## Crystals that contain cobalt: formation energy, volume per atom and density

Calculated values of formation energy, volume per atom and density for 15 crystals that contain cobalt follow. Method: MACE-MPA-0, program: MACE. Mean atomic mass comes from the formula, not from the calculations.

\begin{tabular}{lrrrrr}
\hline
crystal & structure & formation energy (eV/atom) & volume per atom (Å³) & density (g/cm³) & mean atomic mass (u) \\
\hline
CoNiSeS & P3m1 & -0.21 & 14.2 & 6.668 & 57.16 \\
Ta3Co2Mo & Fmm2 & -0.20 & 15.1 & 13.848 & 126.11 \\
Co3Ni4Ge4 & P3m1 & -0.20 & 12.4 & 8.571 & 63.83 \\
Al2CoPtMo12 & Fm-3 & -0.11 & 15.3 & 9.893 & 91.21 \\
FeCo3 & P-6m2 & 0.04 & 11.3 & 8.536 & 58.16 \\
Al6Co2NiCuPt2 & Pmm2 & -0.65 & 13.0 & 8.464 & 66.01 \\
Co3Ni3Si2Ge & Pm & -0.37 & 11.5 & 7.745 & 53.52 \\
Co6PtRuC2 & P4/mmm & 0.16 & 10.6 & 10.584 & 67.38 \\
Zr2FeCo3 & R-3m & -0.31 & 14.1 & 8.155 & 69.18 \\
GaCo4Ge3 & R3 & -0.23 & 12.4 & 8.766 & 65.42 \\
Ga2Co3Ag3 & Pmmm & 0.15 & 14.7 & 9.020 & 79.98 \\
Co3Ni2Ru5 & Cmmm & 0.18 & 12.4 & 10.684 & 79.95 \\
TiAl2Co & Heusler & -0.31 & 13.7 & 4.861 & 40.19 \\
CoCu3 & Cmmm & 0.12 & 11.7 & 8.854 & 62.39 \\
Co2Si & P-62m & -0.35 & 11.1 & 7.256 & 48.65 \\
\hline
\end{tabular}

Of all entries, Ta3Co2Mo reaches the highest density (13.848 g/cm³), while TiAl2Co has the lowest (4.861 g/cm³). As a rule, the entries with higher densities also show higher mean atomic masses. The trend breaks for CoCu3 and Zr2FeCo3. Although the density of CoCu3 is higher, at 8.854 g/cm³ against 8.155 g/cm³, its mean atomic mass of 62.39 u is lower than the 69.18 u of Zr2FeCo3. Zr2FeCo3 has the heavier atoms but is the less dense of the two. Its atoms take up more room: 14.1 Å³ per atom against 11.7 Å³ for CoCu3. Density is mean atomic mass over volume per atom, so the larger volume outweighs the extra mass.